Consider the following 16 crystals that contain niobium. Their densities of states near the Fermi level were calculated using VASP 6.6.1 at the SCAN level, and the results are given in the table. The crystal structures had been relaxed beforehand with r2SCAN. We should add that the mean atomic mass comes from the formula of each crystal rather than from the calculations.

```
crystal             DOS within 0.2 eV of the Fermi level (states/eV per atom)  mean atomic mass (u)
Nb3Au2 (I4/mmm)                                                          0.65                 134.5
Ta5NbN3 (Cm)                                                             0.34                 115.5
HfTa2Nb2Ge5 (R3m)                                                        0.48                 108.9
Nb3AlPtMo3 (R3)                                                          1.15                  98.6
Nb6AlGa (Pm-3)                                                           1.31                  81.8
NbWPC (Pmma)                                                             0.47                  79.9
Hf3Nb2N5 (R-3m)                                                          0.33                  79.1
Nb3Cu4 (I4/mmm)                                                          0.63                  76.1
TiNbWC2 (R3m)                                                            0.35                  69.7
Nb2AsC (P6_3/mmc)                                                        0.33                  68.2
ZrNbSnPbO6 (Imm2)                                                        0.25                  60.6
BaSrHfNbO6 (F-43m)                                                       0.22                  59.2
TiNbMo2Si4 (Pmm2)                                                        0.47                  55.6
NbMoN2 (P-6m2)                                                           0.39                  54.2
BaSrZrNbO6 (F-43m)                                                       0.21                  50.5
BaSrTiNbO6 (F-43m)                                                       0.21                  46.2
```

If we group together the 4 crystals that contain oxygen, their densities of states near the Fermi level average 0.22 states/eV per atom. The other crystals average 0.57 states/eV per atom. The mean atomic mass and the density of states near the Fermi level broadly rise together: the crystals with a higher mean atomic mass are, for the most part, those with a higher density of states near the Fermi level.

Compare Ta5NbN3 with Nb3Cu4. The mean atomic mass of Ta5NbN3 is higher (115.5 u against 76.1 u), while its density of states near the Fermi level is lower (0.34 states/eV per atom against 0.63 states/eV per atom). Likewise, Hf3Nb2N5 has a higher mean atomic mass than TiNbMo2Si4 (79.1 u and 55.6 u respectively), while its density of states near the Fermi level is lower (0.33 states/eV per atom and 0.47 states/eV per atom).